The values of electron affinity, band gap and ionisation energy below were calculated, not measured. They cover 13 films with (10-11) faces and were obtained with PBEsol in the unnamed code.

```
crystal             crystal structure                     film  electron affinity (eV)  band gap (eV)  ionisation energy (eV)
SrMg2As2(10-11)                 P-3m1                    6.8 Å                     2.4            1.5                    3.93
TeS2(10-11)                         –   10 Å, S at the surface                     5.1            0.3                    5.40
TiZnO3(10-11)                     R-3                    8.4 Å                     4.0            2.7                    6.71
TeSe2(10-11)                        –  10 Å, Se at the surface                     4.8            0.2                    4.99
In2O3(10-11)                     R-3c                    9.1 Å                     5.6            1.0                    6.56
Zr2Ge4SeO11(10-11)                  –  12 Å, Se at the surface                     3.8            2.3                    6.10
Hf2CN4(10-11)                   P-3m1                   11.3 Å                     2.9            2.7                    5.60
GeO2(10-11)                    P3_121                   10.3 Å                     6.8            0.8                    7.60
Mg3P2(10-11)                    P-3m1                   12.5 Å                     4.2            1.4                    5.56
CaSnO3(10-11)                     R-3                    9.1 Å                     2.9            2.2                    5.09
KSbO3(10-11)                      R-3                   13.6 Å                     2.3            2.5                    4.85
C(10-11)                          R-3          4.0 Å, H-capped                     1.1            3.5                    4.60
Si(10-11)                    P6_3/mmc         10.3 Å, H-capped                     3.8            0.7                    4.58
```

GeO2(10-11) has the highest ionisation energy in the table, at 7.60 eV. SrMg2As2(10-11) has the lowest, at 3.93 eV. Sorting by the ionisation energy roughly sorts the crystals by the electron affinity as well, in the same direction. The tendency does not hold for Hf2CN4(10-11) and TeSe2(10-11). Hf2CN4(10-11) has a higher ionisation energy (5.60 eV vs. 4.99 eV). Its electron affinity is nonetheless smaller (2.9 eV vs. 4.8 eV). TiZnO3(10-11) and TeS2(10-11) are another exception. TiZnO3(10-11) has the higher ionisation energy, at 6.71 eV against 5.40 eV. Yet its electron affinity is smaller, at 4.0 eV against 5.1 eV. C(10-11) and Si(10-11) have nearly the same ionisation energy, 4.60 eV and 4.58 eV. Their electron affinity differs clearly: 1.1 eV against 3.8 eV.